This table lists the minimum direct gap and ionisation energy of 8 films that contain arsenic. All values were calculated with rev-vdW-DF2 in CP2K. Before these calculations, the structures had been relaxed with PBEsol.

```
crystal	crystal structure	film	minimum direct gap (eV)	ionisation energy (eV)
Al3InSb3As(11-20)	R3m	4.3 Å	1.081	4.356
In5As4P(100)	I-4	19.1 Å	0.553	4.522
Al2Ga3Sb4As(010)	Cm	8.6 Å	0.884	4.727
ZnSnSbAs(11-20)	R3m	4.3 Å	0.981	4.951
Al2SbAs(11-20)	P3m1	8.4 Å	1.356	5.154
In5As2P3(11-20)	R3m	8.4 Å	1.059	5.236
Al2AsP(11-20)	R3m	7.9 Å	1.606	5.771
Al2GaAs2P(11-20)	P3m1	4.0 Å	2.076	5.776
```

The highest ionisation energy belongs to Al2GaAs2P(11-20) (5.776 eV). The lowest ionisation energy belongs to Al3InSb3As(11-20) (4.356 eV). In most cases a higher ionisation energy goes with a larger minimum direct gap. Al2Ga3Sb4As(010) and Al3InSb3As(11-20) break the pattern. Al2Ga3Sb4As(010) has the higher ionisation energy, at 4.727 eV against 4.356 eV. Its minimum direct gap, 0.884 eV, is smaller than the 1.081 eV of Al3InSb3As(11-20). Among the crystals that contain indium, 3 in all, the mean ionisation energy is 4.705 eV. Among the others it is 5.276 eV.